A table of densities of states near the Fermi level for crystals of space group P-62m

Using VASP with TPSS, the densities of states near the Fermi level were calculated for 7 crystals of space group P-62m, and the table below gives the values. All calculations start from structures relaxed earlier with PBEsol. The mean atomic mass follows from the chemical formula alone and is not a result of the calculations.

```
crystal    DOS within 0.2 eV of the Fermi level (states/eV per atom)  mean atomic mass (u)
Zr3Cu4Ge2                                                       0.36                    75
Zr3Ga2Cu4                                                       0.54                    74
TaN                                                             0.09                    97
MoN                                                             0.82                    55
Zr3Cu4Pb2                                                       0.45                   105
NbCrGe                                                          0.56                    73
Pt6Si2Ge                                                        0.20                   144
```

MoN has the highest density of states near the Fermi level in the table, 0.82 states/eV per atom, and TaN the lowest density of states near the Fermi level, 0.09 states/eV per atom. A tendency can be seen for the mean atomic mass to be lower in crystals whose density of states near the Fermi level is higher. For Zr3Cu4Pb2 and Zr3Cu4Ge2 the tendency does not hold. With 0.45 states/eV per atom, the density of states near the Fermi level of Zr3Cu4Pb2 is higher than the 0.36 states/eV per atom of Zr3Cu4Ge2, yet its mean atomic mass, 105 u, is higher than 75 u.